The following table gathers 10 crystals that contain yttrium, together with their band gaps as calculated at the PBE level in GPAW 26.7.0. Before these calculations, all structures were relaxed with a different method, r2SCAN. The mean atomic mass is included for comparison. It follows from the formula rather than from any calculation.

| crystal | structure | band gap (eV) | mean atomic mass (u) |
|---|---|---|---|
| YAgGe | P-62m | 0.000 | 89.80 |
| LaYGe4 | P6/mmm | 0.000 | 86.39 |
| Cs2NaYBr6 | Fm-3m | 4.220 | 85.71 |
| YGe2 | P6/mmm | 0.000 | 78.06 |
| YBi3Cl12 | Im-3m | 2.171 | 71.33 |
| YBiCl6 | P4/mmm | 2.523 | 63.82 |
| YAlIn2O6 | R3 | 2.413 | 44.15 |
| LuYAl2O6 | P2_1/c | 2.940 | 41.38 |
| LuYSi2O7 | C2 | 4.862 | 39.28 |
| LaYH2O4 | Pm | 3.990 | 36.73 |

Crystals with a higher mean atomic mass tend to have a smaller band gap. Not every pair follows the trend. Compare Cs2NaYBr6 and YAlIn2O6: the mean atomic mass is 85.71 u for Cs2NaYBr6 and 44.15 u for YAlIn2O6, while the band gap is 4.220 eV and 2.413 eV, so here the band gap is larger for the crystal whose mean atomic mass is higher. LaYGe4 and Cs2NaYBr6 have nearly equal mean atomic masses, 86.39 u and 85.71 u, yet quite different band gaps, 0.000 eV and 4.220 eV.